# Point defects in crystals that contain silicon: maximum gap near the Fermi level, change in volume per atom and distance to the site's neighbours

This table holds the maximum gap near the Fermi level, change in volume per atom and distance to the site's neighbours of 12 point defects in crystals that contain silicon. The numbers come from PBEsol calculations run in VASP.

\begin{tabular}{lrrrrr}
\hline
crystal & crystal structure & defect & max. gap near the Fermi level (eV) & change in volume (\%) & mean distance to neighbours (Å) \\
\hline
MgZnSiO4 & Imma & Sb-doped, cell of 28 atoms & 1.053 & 4.568 & 2.1763 \\
SiS2 & P2\_1/c & Bi-doped, cell of 36 atoms & 1.488 & 3.404 & 2.6170 \\
NaGaSi2O6 & C2/c & Cd-doped, cell of 40 atoms & 4.006 & 3.148 & 2.2145 \\
Zr3SiO8 & P-43m & Hf-doped, cell of 48 atoms & 3.960 & 1.713 & 1.9782 \\
Si2GeSnO8 & Immm & 16.7\% Al & 2.527 & 1.241 & 1.9082 \\
HfSiO4 & I4\_1/amd & 16.7\% Al & 5.240 & 1.165 & 1.7300 \\
Ti3SiO8 & P-4m2 & N-doped, cell of 24 atoms & 2.132 & 0.835 & 1.8735 \\
SiO2 & P3\_121 & 5.56\% N & 4.014 & 0.755 & 1.7028 \\
Si & P6\_3/mmc & P-doped, −1.5\% biaxial strain in the (0001) plane, cell of 36 atoms & 0.220 & -0.704 & 2.3156 \\
Ru2Si3 & P-4c2 & 6.25\% Co & 0.495 & -0.868 & 2.3587 \\
Si7SnC8 & R3m & 12.5\% N & 0.594 & -0.965 & 2.0597 \\
SiSeS & P1 & 12.5\% P & 1.628 & -1.739 & 2.2490 \\
\hline
\end{tabular}

P-doped Si has the smallest maximum gap near the Fermi level of all entries. HfSiO4 with 16.7% Al has the largest maximum gap near the Fermi level. Crystals with a larger maximum gap near the Fermi level tend to have a smaller distance to the site's neighbours. Take Cd-doped NaGaSi2O6 and N-doped Ti3SiO8. The maximum gap near the Fermi level of Cd-doped NaGaSi2O6 is larger (4.006 eV vs. 2.132 eV), but its distance to the site's neighbours is larger (2.2145 Å vs. 1.8735 Å). This goes against the trend. There is a further exception. SiSeS with 12.5% P has a larger maximum gap near the Fermi level than Si7SnC8 with 12.5% N, 1.628 eV against 0.594 eV. Its distance to the site's neighbours, however, is larger. The values are 2.2490 Å for SiSeS with 12.5% P and 2.0597 Å for Si7SnC8 with 12.5% N. Similar maximum gap near the Fermi level does not mean similar distance to the site's neighbours. Cd-doped NaGaSi2O6 has 4.006 eV and SiO2 with 5.56% N has 4.014 eV. But the distance to the site's neighbours is 2.2145 Å for Cd-doped NaGaSi2O6 and 1.7028 Å for SiO2 with 5.56% N.